**Density and volume per atom of crystals that contain germanium**

The table below covers 16 crystals that contain germanium. The density and volume per atom in it were calculated with r2SCAN+rVV10, using VASP. You get the mean atomic mass straight from the formula, so it isn't a calculated result.

| crystal | structure | density (g/cm³) | volume per atom (Å³) | mean atomic mass (u) |
|---|---|---|---|---|
| GeC | P3m1 | 5.54 | 12.69 | 42 |
| Zr3Ge3N8 | R3 | 5.67 | 12.64 | 43 |
| ZnCdGeO3 | P4mm | 5.87 | 14.08 | 50 |
| GeSnO2 | P4/nmm | 6.03 | 15.38 | 56 |
| GeSn3C4 | Pmm2 | 6.34 | 15.62 | 60 |
| Ge2Te | Cmcm | 5.44 | 27.77 | 91 |
| GeSn3Se4 | Pm-3m | 6.05 | 25.56 | 93 |
| GePbC | P-3m1 | 8.02 | 20.15 | 97 |
| GeBiSb3Se7 | P3m1 | 6.22 | 26.69 | 100 |
| ScInGe2Te5 | P3m1 | 6.01 | 28.94 | 105 |
| GePbSe2 | Pmn2_1 | 6.88 | 26.42 | 109 |
| WGe2 | I4/mmm | 12.19 | 14.95 | 110 |
| ScGe3BiTe6 | R3m | 6.30 | 29.67 | 112 |
| Hf3Ge2Pb3C4 | P3m1 | 9.46 | 19.75 | 113 |
| GeBi2P2I2 | R-3m | 6.72 | 28.46 | 115 |
| In2GeTe4 | R3m | 6.44 | 29.92 | 116 |

So mean atomic mass and density tend to rise together, and a higher mean atomic mass generally means a higher density. If you compare ScInGe2Te5 with GeSn3C4, it goes against the trend. ScInGe2Te5 has the higher mean atomic mass (105 u against 60 u), and still its density (6.01 g/cm³) is lower than that of GeSn3C4 (6.34 g/cm³). For ScInGe2Te5, the atoms are heavier than for GeSn3C4, yet the density is lower. Since density is mean atomic mass over volume per atom, the larger volume per atom of ScInGe2Te5 (28.94 Å³ compared with 15.62 Å³) accounts for this. We can write down one more exception with ScGe3BiTe6 and GePbC. The mean atomic mass is higher for ScGe3BiTe6, 112 u compared with 97 u for GePbC. For density, though, the value of ScGe3BiTe6, 6.30 g/cm³, is lower than the value of GePbC, 8.02 g/cm³. Why is ScGe3BiTe6 less dense than GePbC when its atoms are heavier? Because each atom occupies 29.67 Å³, against 20.15 Å³ for GePbC. Density is mass over volume, so the extra space more than makes up for the extra mass. If you look at ScGe3BiTe6 and Hf3Ge2Pb3C4, the mean atomic mass is close, 112 u versus 113 u, but the density is 6.30 g/cm³ versus 9.46 g/cm³, which is a clear difference. Averaged over the 3 crystals that contain lead, the density is 8.12 g/cm³, while the others come to 6.52 g/cm³. For density, the two ends are WGe2 at 12.19 g/cm³ and Ge2Te at 5.44 g/cm³.